### Energy above the bulk, mean nearest-neighbour distance, layer spacing and band gap calculated for sheets that contain chlorine

This table records the calculated energy above the bulk, mean nearest-neighbour distance, layer spacing and band gap for 14 sheets that contain chlorine. All calculations were done with PBE+D3(BJ) in GPAW.

```
crystal,form,energy above the bulk (J/m²),mean nearest-neighbour distance (Å),layer spacing (Å),band gap (eV)
Sb2I3Cl3,2 layers,0.2,2.8179,6.474,1.8
HfSbCl,3 layers,0.4,2.7384,7.572,0.0
CdCl2,3 layers,0.2,2.6488,5.887,3.6
MgCdBr2Cl2,3 layers,0.2,2.5977,6.135,3.4
ZrCl2,2 layers,0.3,2.5910,6.452,0.9
TaAsCl,3 layers,0.6,2.5857,6.961,0.0
TaPbPCl,2 layers,0.4,2.5402,9.515,0.0
NiICl,2 layers,0.3,2.5342,6.091,0.0
TiAsCl,3 layers,0.4,2.5043,5.950,0.4
HfCdCl6,3 layers,0.2,2.4894,5.907,3.7
MgZnAsCl,3 layers,0.4,2.4637,6.645,0.0
ScCuAsCl,3 layers,0.4,2.4602,6.984,0.0
CuCl,2 layers,0.3,2.1666,5.771,2.4
Zn2NCl,3 layers,0.4,2.0540,6.493,0.0
```

A larger layer spacing tended to go with a smaller band gap in this set. Sb2I3Cl3 did not follow this tendency. Its layer spacing was larger than that of NiICl (6.474 Å against 6.091 Å), yet its band gap was larger, at 1.8 eV against 0.0 eV. Of the crystals in the table, TaPbPCl had the largest layer spacing, at 9.515 Å, and CuCl the smallest layer spacing, at 5.771 Å.